Listed: density of states near the Fermi level, surface energy and work function of 8 films with (100) faces that contain nickel. All values were calculated with PBE in VASP.

```
crystal         crystal structure   film  DOS within 0.2 eV of the Fermi level (states/eV per atom)  surface energy (J/m²)  work function (eV)
NiRu5(100)                 Pmn2_1  4.1 Å                                                        1.6                    2.9               4.403
VNi2(100)                    Immm  6.3 Å                                                        1.2                    2.6               4.386
FeNi6(100)                   C2/m  8.2 Å                                                        1.4                    2.2               4.714
CoNi2Si6(100)                Immm  5.7 Å                                                        0.5                    1.5               4.871
CoNiIrSi6(100)               I4mm  5.8 Å                                                        0.4                    1.4               4.870
NiRuSiSn(100)              Pmn2_1  3.7 Å                                                        0.6                    1.2               4.588
LaNiIrAs2(100)             P4/nmm  8.7 Å                                                        0.7                    0.9               4.012
NiPtGe2(100)               Pmn2_1  3.6 Å                                                        0.4                    0.9               4.888
```

Where the work function is larger, the density of states near the Fermi level is mostly lower. An exception is NiRu5(100): its work function is larger than that of LaNiIrAs2(100) (4.403 eV against 4.012 eV), yet its density of states near the Fermi level is higher (1.6 states/eV per atom against 0.7 states/eV per atom).